## Data set of nitrogen vacancies with outward shift of the neighbours and maximum shift of a host atom

Each row holds one of 6 nitrogen vacancies, together with its outward shift of the neighbours and maximum shift of a host atom. The values come from PET-MAD-S 1.6 calculations run in UPET 0.3.1.

```
crystal   crystal structure                                     defect  mean outward shift of neighbours (Å)  max. shift of a host atom (Å)
TiMo7N8                P3m1  N vacancy (site 2 of 4), cell of 31 atoms                                 −0.04                           0.12
NbMoN2                 P3m1  N vacancy (site 1 of 4), cell of 31 atoms                                 −0.06                           0.12
TaRuN                P4/nmm                N vacancy, cell of 23 atoms                                 −0.05                           0.10
Hf3Ti2N5               R-3m  N vacancy (site 1 of 3), cell of 39 atoms                                  0.04                           0.07
HfTiN2                 Cmmm  N vacancy (site 1 of 4), cell of 23 atoms                                  0.02                           0.05
HfN               NiAs type                N vacancy, cell of 35 atoms                                  0.01                           0.05
```

The largest outward shift of the neighbours in the table belongs to the N vacancy in Hf3Ti2N5, at 0.04 Å, and the smallest to the N vacancy in NbMoN2, at −0.06 Å. Across the table, a smaller outward shift of the neighbours is mostly found in crystals whose maximum shift of a host atom is larger. For the N vacancy in Hf3Ti2N5 and the N vacancy in HfN the tendency is reversed: maximum shift of a host atom 0.07 Å against 0.05 Å, outward shift of the neighbours 0.04 Å against 0.01 Å, so the N vacancy in Hf3Ti2N5 has the larger maximum shift of a host atom but the larger outward shift of the neighbours. The 3 crystals that contain hafnium have a mean outward shift of the neighbours of 0.02 Å. For the others, the mean is −0.05 Å.